The table lists the band gap, volume per atom and effective electron mass of 6 crystals of space group R3 that contain fluorine, all calculated with PBE in Quantum ESPRESSO 7.5.

```json
[
  {"crystal": "CsInPb2F6", "band gap (eV)": 3.6, "volume per atom (Å³)": 22.668, "electron mass (mₑ)": 0.858},
  {"crystal": "CsNaPb2F6", "band gap (eV)": 3.8, "volume per atom (Å³)": 20.718, "electron mass (mₑ)": 0.747},
  {"crystal": "Sn3PO4F3", "band gap (eV)": 3.9, "volume per atom (Å³)": 18.852, "electron mass (mₑ)": 0.873},
  {"crystal": "Ba3Mg2HgB3O9F3", "band gap (eV)": 2.7, "volume per atom (Å³)": 14.657, "electron mass (mₑ)": 0.787},
  {"crystal": "Ba3CaMg2B3O9F3", "band gap (eV)": 4.0, "volume per atom (Å³)": 14.488, "electron mass (mₑ)": 0.510},
  {"crystal": "Ba3Mg2CdB3O9F3", "band gap (eV)": 3.5, "volume per atom (Å³)": 14.454, "electron mass (mₑ)": 0.543}
]
```

- CsInPb2F6 has the largest volume per atom in the table, 22.668 Å³, and Ba3Mg2CdB3O9F3 the smallest, 14.454 Å³.
- As a rule, the crystals with the larger effective electron mass also show the larger volume per atom.
- One exception involves Sn3PO4F3 and CsInPb2F6. Although Sn3PO4F3 has the larger effective electron mass, with 0.873 mₑ against 0.858 mₑ, its volume per atom of 18.852 Å³ is smaller than that of CsInPb2F6, 22.668 Å³.
- Of the crystals in the table, 3 contain boron. Their mean volume per atom is 14.533 Å³, against 20.746 Å³ for the remainder.

Calculations of this kind do not show whether all of these crystals can be made, and some of them exist only on paper.